The table below lists the Debye temperature, longitudinal speed of sound, Young's modulus and volume per atom of 11 crystals that contain nickel, as calculated with MACE-MPA-0 in MACE.

```
crystal       structure  elastic Debye temperature (K)  longitudinal speed of sound (km/s)  Young's modulus (GPa)  volume per atom (Å³)
Co4Ni8PdPt         P2/m                         454.70                                5.76                  254.2                 11.78
Fe2Ni2PdPt3        Pmm2                         353.40                                4.92                  236.0                 13.80
MnNi6Pd5         P4/mmm                         367.50                                5.07                  177.1                 13.09
NbAlNiRu           P4mm                         371.58                                5.78                  160.1                 14.29
NiCu3        Cu3Au type                         363.95                                4.89                  143.9                 11.72
Al4Ni2PtIr         Pmm2                         330.59                                5.22                  143.6                 13.16
MnZn2Al2Ni3        P4mm                         400.96                                5.47                  142.7                 12.42
NiCuPd4Sn2         Pmmm                         295.77                                4.41                  136.0                 15.69
LaCo3Ni2           Cmmm                         322.34                                4.76                  122.3                 14.52
NiAuSn2           P-31m                         208.67                                3.56                   78.2                 20.70
SmFeNiSn2         I-4m2                         153.24                                3.40                   35.6                 20.57
```

Of the crystals listed, NiAuSn2 has the largest volume per atom, 20.70 Å³, and NiCu3 the smallest, 11.72 Å³. On the whole, the crystals with the larger volume per atom are those with the lower Debye temperature. An exception is NbAlNiRu. Its volume per atom of 14.29 Å³ exceeds the 11.72 Å³ of NiCu3, but its Debye temperature, 371.58 K, is higher than that of NiCu3, 363.95 K. Of the crystals in the table, 3 contain tin. Their mean volume per atom is 18.99 Å³, and that of the others 13.10 Å³.